### Calculated effective electron mass, minimum direct gap, lattice parameter a and density for crystals of space group P3m1 that contain chlorine

Using SIESTA 5.4.2 at the LDA level, we calculated the effective electron mass, minimum direct gap, lattice parameter a and density of 8 crystals of space group P3m1 that contain chlorine. The values are listed below.

| crystal | electron mass (mₑ) | minimum direct gap (eV) | a (Å) | density (g/cm³) |
|---|---|---|---|---|
| Cu5AuCl6 | 0.257 | 0.4 | 3.63 | 5.39 |
| CuAgCl2 | 0.220 | 0.6 | 3.72 | 4.90 |
| Ag2ICl | 0.206 | 0.8 | 4.37 | 5.55 |
| Li3Ag3BrCl5 | 0.340 | 1.5 | 3.64 | 4.63 |
| Na2CuBr2Cl | 0.286 | 1.9 | 3.89 | 4.07 |
| Li2CuBr2Cl | 0.337 | 2.6 | 3.70 | 4.31 |
| Li4I3Cl | 0.361 | 4.2 | 4.42 | 3.44 |
| Mg2BrCl3 | 0.331 | 4.6 | 3.64 | 2.96 |

The largest lattice parameter a here is that of Li4I3Cl, 4.42 Å, and the smallest is found for Cu5AuCl6, 3.63 Å. For this set of crystals, the minimum direct gap neither rises nor falls consistently with the lattice parameter a. The mean lattice parameter a is 3.72 Å among the 4 crystals that contain bromine and 4.04 Å among the remainder. CuAgCl2 and Li2CuBr2Cl have nearly the same lattice parameter a (3.72 Å and 3.70 Å), but clearly different values of minimum direct gap: 0.6 eV and 2.6 eV.